A table of point defects in crystals that contain lead and their distance to the site's neighbours and substitution energy

Below you will find 19 point defects in crystals that contain lead, each with its distance to the site's neighbours and substitution energy. These numbers were calculated, not measured: the method is PBEsol, and the program is VASP 6.6.1.

```
crystal,crystal structure,defect,mean distance to neighbours (Å),substitution energy (eV)
MgPb2,P-6m2,"Sb-doped, cell of 24 atoms",3.31,-0.02
CdPbTe2,R-3m,"Br-doped, cell of 28 atoms",3.22,-0.86
SnPb3Te4,R3m,"Bi-doped, cell of 32 atoms",3.22,0.58
SrPb3Se2S2,R-3m,"Ba-doped, cell of 32 atoms",3.16,0.23
Sn4Pb2Te3Se3,P2/m,"Ga-doped, cell of 24 atoms",3.03,0.46
PbSe,rock salt,"S-doped, cell of 32 atoms",3.00,0.03
PbS,rock salt,"As-doped, cell of 32 atoms",2.94,1.64
Pb2TeS,R-3m,"O-doped, cell of 28 atoms",2.93,-0.41
Pb3SeS2,I4/mmm,"P-doped, cell of 30 atoms",2.89,1.77
Ga4SiPb,R3m,"Mg-doped, cell of 24 atoms",2.89,-0.29
Ag2SnPbSe4,I-4,"Bi-doped, cell of 32 atoms",2.81,0.85
CaNi4Si2Pb,P-6m2,"Pt-doped, cell of 32 atoms",2.57,-0.42
Rh3Pb2Se2,R-3m,"Te-doped, cell of 28 atoms",2.56,0.51
Ca3PbO,Pm-3m,"F-doped, cell of 35 atoms",2.51,1.14
PbF2,Pnma,"In-doped, cell of 24 atoms",2.41,1.27
Rh3Pb2S2,R-3m,"P-doped, cell of 28 atoms",2.28,0.46
LiGaPb2O6,P-31m,"In-doped, cell of 30 atoms",2.19,-0.33
ZrTi2Pb3O9,Pm,"Nb-doped, cell of 30 atoms",1.97,1.52
PbO2,P4_2/mnm,"Al-doped, cell of 24 atoms",1.96,-3.21
```

If you compare the substitution energy with the distance to the site's neighbours, no clear pattern shows up in this table. Of all the crystals in the table, P-doped Pb3SeS2 has the highest substitution energy, 1.77 eV, and Al-doped PbO2 has the lowest, -3.21 eV.

All defects here are neutral, and their energies are for atoms exchanged with the pure elements.